Calculations with PET-OMAD-S in UPET give the entropy at 298 K, elastic constant C12, linear thermal expansion coefficient at 300 K and shear modulus of the 10 crystals of space group P4/nmm shown in the table.

| crystal | entropy at 298 K (J/(K·mol of atoms)) | C12 (GPa) | linear thermal expansion at 300 K (×10⁻⁶/K) | shear modulus (GPa) |
|---|---|---|---|---|
| YAgSb2 | 42.9 | 58 | 16.5 | 34.9 |
| CaClF | 28.0 | 34 | 22.5 | 29.8 |
| BaCuSF | 35.9 | 31 | 19.0 | 30.9 |
| HfAg | 40.5 | 116 | 10.3 | 54.5 |
| ZrSiS | 23.2 | 94 | 7.6 | 84.4 |
| SrClF | 32.2 | 26 | 20.1 | 25.9 |
| PbBrF | 44.3 | 40 | 34.6 | 16.6 |
| VRuN | 21.1 | 249 | 8.3 | 152.5 |
| BaBrF | 40.4 | 26 | 25.1 | 17.3 |
| BaClF | 36.3 | 26 | 23.1 | 19.0 |

- Crystals with a higher shear modulus generally have a higher elastic constant C12.
- The tendency does not hold for SrClF and PbBrF: the shear modulus of SrClF is higher (25.9 GPa against 16.6 GPa), while its elastic constant C12 is lower (26 GPa against 40 GPa).
- The elastic constant C12 averages 30 GPa among the 6 crystals that contain fluorine and 129 GPa among the rest.